Using the unnamed code with r2SCAN, the phonon-limited resistivities at 300 K were calculated for 6 crystals of four elements, and the table below gives the values. The mean atomic mass in the table is not a result of the calculations but follows from the formula.

| crystal | resistivity from phonons at 300 K (μΩ cm) | mean atomic mass (u) |
|---|---|---|
| RhIrWMo (Pmmm) | 7.55 | 143.7 |
| Ta2VCN2 (Pm) | 32.47 | 75.5 |
| TaMo2CN2 (P3m1) | 33.79 | 68.8 |
| TiTaCN (P3m1) | 26.78 | 63.7 |
| TiAlCuRh (F-43m) | 47.46 | 60.3 |
| TaNbSi2C4 (P3m1) | 104.42 | 47.3 |

TaNbSi2C4 has the highest phonon-limited resistivity at 300 K in the table, 104.42 μΩ cm, and RhIrWMo the lowest phonon-limited resistivity at 300 K, 7.55 μΩ cm. Where the mean atomic mass is higher, the phonon-limited resistivity at 300 K is mostly lower. Compared with TiTaCN, Ta2VCN2 has the higher mean atomic mass (75.5 u against 63.7 u). Even so, its phonon-limited resistivity at 300 K is higher: 32.47 μΩ cm against 26.78 μΩ cm. Whether all of these crystals can actually be made is not shown by calculations of this kind, and some of them exist only on paper.